This table collects calculated work function and density of states near the Fermi level for 10 films that contain nitrogen. The calculations used r2SCAN and were carried out in VASP 6.6.1. Geometries come from a prior relaxation with LDA.

```
crystal	crystal structure	film	work function (eV)	DOS within 0.2 eV of the Fermi level (states/eV per atom)
Al2GaAsN2(100)	I-4m2	10.1 Å	3.552	0.10
NbAlN2(11-20)	P-3m1	7.2 Å	3.529	0.29
TiN(110)	rock salt	8.9 Å	2.898	0.36
HfTi5N6(100)	C2/m	13.5 Å	3.062	0.38
HfTiN2(110)	P4/mmm	6.5 Å	2.189	0.42
TaNbN2(11-20)	P-6m2	7.3 Å	4.372	0.46
TaN(11-20)	–	7 Å, Ta at the surface	4.588	0.49
LaNiBN(100)	P4/nmm	3.7 Å	2.641	0.52
Hf2CN(10-10)	P-3m1	8.2 Å	3.519	0.52
ZrHf3N4(100)	Imm2	6.2 Å	4.050	0.53
```

In this set, the density of states near the Fermi level does not follow the work function in any clear way. Al2GaAsN2(100) and Hf2CN(10-10) have nearly the same work function (3.552 eV and 3.519 eV) but clearly different density of states near the Fermi level (0.10 states/eV per atom and 0.52 states/eV per atom).